Using PBEsol in SIESTA, we calculated the Poisson's ratio and Debye temperature of 17 crystals that contain titanium, and the results are collected in the table below.

\begin{tabular}{lrrr}
\hline
crystal & structure & Poisson's ratio & elastic Debye temperature (K) \\
\hline
SrTiO3 & P4/mbm & 0.23 & 703 \\
TiAlFeCo & F-43m & 0.24 & 668 \\
SrTiO3 & cubic perovskite & 0.24 & 709 \\
TiCr3N4 & Pm-3m & 0.25 & 821 \\
Ba2TiPbO6 & Fm-3m & 0.25 & 477 \\
PbTiO3 & cubic perovskite & 0.28 & 505 \\
TiNi3 & Cu3Au type & 0.29 & 540 \\
TiInFeCo & F-43m & 0.29 & 466 \\
TiZn3 & Cu3Au type & 0.29 & 410 \\
TiVGe2 & Pmmm & 0.30 & 410 \\
Ti2NiPtGe2 & P-4m2 & 0.30 & 388 \\
TiAlCu2 & Heusler & 0.31 & 454 \\
TiPtSi & half-Heusler & 0.32 & 372 \\
TiCoCu2 & Pmmm & 0.36 & 383 \\
TiO2 & I4\_1/amd & 0.36 & 577 \\
Ti2N2O & Cmc2\_1 & 0.40 & 358 \\
TiO2 & Fd-3m & 0.42 & 353 \\
\hline
\end{tabular}

No crystal in the table has a Debye temperature above that of TiCr3N4, which comes to 821 K, and none falls below that of TiO2 (Fd-3m), at 353 K. The Debye temperature and the Poisson's ratio pull in opposite directions for most of these crystals, a higher Debye temperature generally coming with a lower Poisson's ratio. The trend is not without exceptions. The Debye temperature of TiO2 (I4_1/amd) is higher than that of TiZn3, 577 K compared with 410 K, but the Poisson's ratio of TiO2 (I4_1/amd) is higher: 0.36 against 0.29.